**Work function and energy above the bulk of sheets that contain tantalum: Calculated Values**

This table covers 6 sheets that contain tantalum. Their work function and energy above the bulk come from r2SCAN+rVV10 calculations run in the unnamed plane-wave code.

| crystal | form | work function (eV) | energy above the bulk (J/m²) |
|---|---|---|---|
| TaWMoS6 | single layer | 5.92 | 0.39 |
| TaFeSe4 | single layer | 5.02 | 0.34 |
| TaSnSe4 | 2 layers | 5.43 | 0.33 |
| TaMoSe4 | 2 layers | 5.67 | 0.42 |
| Ti2TaSe6 | single layer | 5.16 | 0.35 |
| TaWS4 | 3 layers | 6.04 | 0.40 |

Where the energy above the bulk is higher, the work function is usually larger too. TaFeSe4 and TaSnSe4 run against this tendency: TaFeSe4 has the higher energy above the bulk (0.34 J/m² against 0.33 J/m²), yet its work function is smaller, 5.02 eV against 5.43 eV.